For 7 crystals of space group Fm-3m that contain iodine, the bulk modulus and lattice parameter a were calculated with MACE-MPA-0 in MACE and are given in the table.

| crystal | bulk modulus (GPa) | a (Å) |
|---|---|---|
| Cs2HfI6 | 6 | 12.02 |
| Cs2TeI6 | 8 | 12.13 |
| Cs2PtI6 | 9 | 11.83 |
| Cs2SnI6 | 9 | 12.02 |
| K2TaI6 | 11 | 11.48 |
| LiPb2IO6 | 85 | 8.10 |
| Sr2AgIO6 | 92 | 8.39 |

The bulk modulus ranges from 6 GPa for Cs2HfI6 to 92 GPa for Sr2AgIO6. As a tendency, the bulk modulus and the lattice parameter a move in opposite directions. Compared with Cs2HfI6, Cs2TeI6 goes against the tendency. Its bulk modulus is higher (8 GPa against 6 GPa), but its lattice parameter a is larger (12.13 Å against 12.02 Å). For the 4 crystals that contain caesium, the mean bulk modulus is 8 GPa, against 63 GPa for the rest.